Calculated band gap and formation energy of crystals that contain barium

Please find below the band gap and formation energy of 10 crystals that contain barium, which I calculated with PBEsol in GPAW 26.7.0. Band gaps calculated with PBEsol are usually smaller than measured ones.

```
crystal            band gap (eV)  formation energy (eV/atom)
BaYCrCuO5 (P4mm)           0.000                      −2.333
Ba3TiO5 (I4/mcm)           2.640                      −2.941
Ba2YTaF12 (C222)           4.795                      −3.735
BaAlGeH (P3m1)             0.630                      −0.555
BaSrAl8 (P4/nmm)           0.000                      −0.231
Ba2IrBiO6 (Fm-3m)          0.000                      −1.776
Ba2VBiO6 (I4/m)            0.739                      −2.331
Ba2LaTaO6 (Pmm2)           2.895                      −2.999
BaSrZr2O6 (P-6m2)          2.762                      −2.970
BaZrFe2O6 (R3)             0.834                      −2.215
```

The formation energy and the band gap tend to move in opposite directions: crystals with a higher formation energy mostly show a smaller band gap. This does not hold for BaAlGeH and BaYCrCuO5. The formation energy of BaAlGeH is higher, at −0.555 eV/atom against −2.333 eV/atom, but its band gap is larger, at 0.630 eV against 0.000 eV.